The table lists the minimum direct gaps of 8 crystals of three elements, as calculated at the HSE06 level with PySCF 2.15.1. Structural relaxation had been performed with rev-vdW-DF2 before the calculations reported here. The column for the mean atomic mass is given by the formula and does not depend on the calculations.

| crystal | structure | minimum direct gap (eV) | mean atomic mass (u) |
|---|---|---|---|
| Bi2Te2Se | R-3m | 0.51 | 150 |
| PbSnS2 | Pmn2_1 | 1.58 | 98 |
| GeSnSe2 | Pmn2_1 | 1.19 | 87 |
| In2PBr | P-6m2 | 1.16 | 85 |
| In2PCl | P-6m2 | 1.21 | 74 |
| Ge2SeS | Pmn2_1 | 1.68 | 64 |
| ZnSnO2 | Cmc2_1 | 2.21 | 54 |
| LiAlO2 | P4mm | 3.18 | 16 |

A larger minimum direct gap is, in most cases, accompanied by a lower mean atomic mass. Not every pair fits. For PbSnS2 the minimum direct gap is 1.58 eV and the mean atomic mass is 98 u. For In2PBr they are 1.16 eV and 85 u. The mean atomic mass of PbSnS2 is higher, although its minimum direct gap is larger. The mean minimum direct gap is 1.13 eV for the 3 crystals that contain selenium and 1.87 eV for those that do not.